We calculated the density, mean nearest-neighbour distance and band gap of 11 crystals that contain sulfur. The method was WC, and the program was SIESTA. The results are in the table.

```
crystal,structure,density (g/cm³),mean nearest-neighbour distance (Å),band gap (eV)
Pb2TeS,P4/mmm,7.89,3.11,0.00
In2TeS,Ama2,5.74,2.80,0.00
Ga2TeS,P4/mmm,5.70,2.79,0.00
PbSbS2Br,C2/m,5.59,2.75,1.07
PdS2,Pbca,5.32,2.19,0.00
TiS,NiAs type,4.58,2.46,0.00
MgCd5S6,Cm,4.38,2.50,1.46
Ga2S3,Imm2,3.68,2.27,1.30
Li3AlGa2S5O,Cm,3.32,2.27,1.50
K2S3,Cmc2_1,2.21,2.53,1.15
Li2S,P6_3/mmc,1.82,2.49,3.32
```

A higher density generally went with a smaller band gap. This was a tendency, not a strict rule. Compare PbSbS2Br with TiS. The density of PbSbS2Br was 5.59 g/cm³, that of TiS was 4.58 g/cm³. The band gap came to 1.07 eV and 0.00 eV. So the band gap of PbSbS2Br was larger, against the tendency. Among the crystals that contain tellurium, 3 in all, the band gap averaged 0.00 eV. The remaining crystals averaged 1.23 eV.